Calculations with PBE in VASP 6.6.1 supplied the formation energy and volume per atom shown below for 13 crystals of space group C2/m that contain silicon. The column of mean atomic mass is fixed by the formula of each crystal and is not a computed result.

```
crystal       formation energy (eV/atom)  volume per atom (Å³)  mean atomic mass (u)
SiGe4PbN8                           0.21                 10.87                 45.56
HfSiSn2O8                          −2.28                 11.37                 47.67
Ni4SiGe                            −0.39                 11.50                 55.91
Sm2Co18Si4C3                       −0.28                 11.55                 55.92
Hf6SiSnO16                         −3.12                 12.09                 61.40
Co3Ni2Si10                         −0.46                 12.94                 38.34
PrCr4Fe6Si2                        −0.07                 13.12                 56.93
TaW3Si6Ge2                         −0.24                 14.37                 87.19
Pd4SiGe                            −0.48                 15.18                 87.73
Pt4SiGe                            −0.38                 16.07                146.84
TmScNiSi2                          −0.83                 17.22                 65.75
NaZn3CrSi                           0.18                 17.86                 49.87
Y3CoSi3                            −0.81                 19.66                 58.56
```

Across the table, the formation energy does not follow the mean atomic mass in any evident way.

Volumes calculated with PBE are usually a little larger than measured ones, which makes the densities slightly too low.